## Computed band gap and electron affinity of films that contain indium

Here we gather the calculated band gap and electron affinity of 8 films that contain indium. Every value was obtained with RPBE using SIESTA 5.4.2. Before these calculations, the crystal structures had been relaxed with a different method, namely PBE.

\begin{tabular}{lrrrr}
\hline
crystal & crystal structure & film & band gap (eV) & electron affinity (eV) \\
\hline
In5AsP4(100) & Imm2 & 4.2 Å & 1.93 & 3.212 \\
Ga2InAs3(100) & I-4m2 & 4.2 Å & 1.36 & 3.529 \\
GaInN2(110) & I-42d & 3.4 Å & 1.61 & 3.651 \\
AlIn4As5(11-20) & R3m & 8.6 Å & 1.15 & 3.680 \\
In2SbAs(11-20) & R3m & 9.1 Å & 0.83 & 3.739 \\
In5As2P2N(11-20) & R3m & 6.2 Å & 0.65 & 4.034 \\
Ga2In3As2P3(100) & Imm2 & 6.2 Å & 0.43 & 4.428 \\
InN(10-10) & wurtzite & 12.4 Å & 0.35 & 4.544 \\
\hline
\end{tabular}

Of all the crystals in the table, In5AsP4(100) has the largest band gap, at 1.93 eV, whereas InN(10-10) has the smallest band gap, at 0.35 eV. As a tendency, the crystals whose electron affinity is larger show a smaller band gap, even if a few do not fit. GaInN2(110) and Ga2InAs3(100) run against this tendency. GaInN2(110) has the larger electron affinity (3.651 eV against 3.529 eV), while its band gap of 1.61 eV is larger than the 1.36 eV of Ga2InAs3(100).